In this experiment 14 crystals of four elements were calculated with GLLB-SC in GPAW, and their effective electron mass and band gap are set out below. Before these calculations, all structures were relaxed with r2SCAN.

```json
[
  {"crystal": "MgCdHgTe3 (Imm2)", "electron mass (mₑ)": 0.10, "band gap (eV)": 1.3},
  {"crystal": "AlGa2In3P6 (Pm)", "electron mass (mₑ)": 0.14, "band gap (eV)": 2.1},
  {"crystal": "Zn3CdSeS3 (P3m1)", "electron mass (mₑ)": 0.17, "band gap (eV)": 2.5},
  {"crystal": "Mg2Cd4Se3S3 (P3m1)", "electron mass (mₑ)": 0.19, "band gap (eV)": 2.2},
  {"crystal": "HgPbSeS (Pmm2)", "electron mass (mₑ)": 0.28, "band gap (eV)": 1.0},
  {"crystal": "Be2SiSnP4 (I-4)", "electron mass (mₑ)": 0.33, "band gap (eV)": 1.6},
  {"crystal": "Mg2SiGeN4 (Pc)", "electron mass (mₑ)": 0.33, "band gap (eV)": 5.8},
  {"crystal": "Bi2SeSI2 (Pmc2_1)", "electron mass (mₑ)": 0.39, "band gap (eV)": 2.9},
  {"crystal": "Cs2KInI6 (Fm-3m)", "electron mass (mₑ)": 0.41, "band gap (eV)": 2.7},
  {"crystal": "MgZnSiO4 (C2/m)", "electron mass (mₑ)": 0.43, "band gap (eV)": 6.0},
  {"crystal": "YAgTeS (Pmm2)", "electron mass (mₑ)": 0.46, "band gap (eV)": 1.0},
  {"crystal": "SiSnPb2As4 (I-4)", "electron mass (mₑ)": 0.47, "band gap (eV)": 0.5},
  {"crystal": "SnPbCl2F2 (P4mm)", "electron mass (mₑ)": 0.50, "band gap (eV)": 4.4},
  {"crystal": "ZrSnTeS3 (P2)", "electron mass (mₑ)": 0.66, "band gap (eV)": 2.4}
]
```

Whether the effective electron mass is high or low tells little about the band gap of these crystals.